Calculations with PET-OMAD-S in UPET provide the lattice parameter c, Debye temperature, density and lattice parameter b of the 6 crystals of space group P2_1 that contain nitrogen shown in the table below.

| crystal | c (Å) | elastic Debye temperature (K) | density (g/cm³) | b (Å) |
|---|---|---|---|---|
| ZnH4SeN2 | 7.1614 | 325 | 3.4 | 6.39 |
| ZnH4SN2 | 7.0257 | 392 | 2.7 | 6.11 |
| Zn3MoN4 | 6.5652 | 421 | 5.9 | 5.37 |
| Cd2SiGeN4 | 6.7737 | 501 | 6.4 | 5.34 |
| Pt2AsN3 | 5.2815 | 363 | 12.0 | 5.16 |
| Mg2SiGeN4 | 6.5552 | 725 | 3.8 | 5.08 |

The Debye temperature ranges from 325 K for ZnH4SeN2 to 725 K for Mg2SiGeN4. As a rule, though with some exceptions, the crystals with a higher Debye temperature are those with a smaller lattice parameter b.

One departure concerns Zn3MoN4 and Pt2AsN3. With a Debye temperature of 421 K, Zn3MoN4 exceeds Pt2AsN3 (363 K), while its lattice parameter b, at 5.37 Å, is larger than that of Pt2AsN3, at 5.16 Å. The mean Debye temperature is 379 K among the 3 crystals that contain zinc and 530 K among those that do not.